### Calculated values of maximum atomic spin moment and maximum gap near the Fermi level for point defects in crystals that contain tin

For 9 point defects in crystals that contain tin, we calculated the maximum atomic spin moment and maximum gap near the Fermi level with HSE06, using VASP 6.6.1. The results are given below. All structures used here were relaxed beforehand with PBE.

<table>
<tr><th>crystal</th><th>crystal structure</th><th>defect</th><th>max. spin moment of an atom (μB)</th><th>max. gap near the Fermi level (eV)</th></tr>
<tr><td>Si2Ge3SnN8</td><td>Pm</td><td>Al-doped, cell of 28 atoms</td><td>0.2</td><td>2.9</td></tr>
<tr><td>Mg4GeSnO8</td><td>P3m1</td><td>Ag-doped, cell of 28 atoms</td><td>0.5</td><td>1.7</td></tr>
<tr><td>PtSn2Se2S4</td><td>–</td><td>Sb-doped, sheet, cell of 27 atoms</td><td>0.2</td><td>1.2</td></tr>
<tr><td>SnSiO4</td><td>Cmmm</td><td>Ag-doped, cell of 24 atoms</td><td>0.2</td><td>1.3</td></tr>
<tr><td>ScSnSe2I</td><td>I-4m2</td><td>Al-doped, cell of 25 atoms</td><td>0.1</td><td>0.8</td></tr>
<tr><td>Si3Sn</td><td>R3m</td><td>P-doped, cell of 28 atoms</td><td>0.1</td><td>0.3</td></tr>
<tr><td>Rb2Sn2O3</td><td>R-3m</td><td>Sn vacancy, cell of 27 atoms</td><td>0.0</td><td>2.5</td></tr>
<tr><td>Cs2SnCl6</td><td>Fm-3m</td><td>In-doped, cell of 36 atoms</td><td>0.1</td><td>3.7</td></tr>
<tr><td>SnS2</td><td>Fd-3m</td><td>In-doped, cell of 24 atoms</td><td>0.1</td><td>1.4</td></tr>
</table>

In this table, the maximum atomic spin moment and the maximum gap near the Fermi level vary largely independently of each other. Values of the maximum gap near the Fermi level lie between 0.3 eV, for P-doped Si3Sn, and 3.7 eV, for In-doped Cs2SnCl6.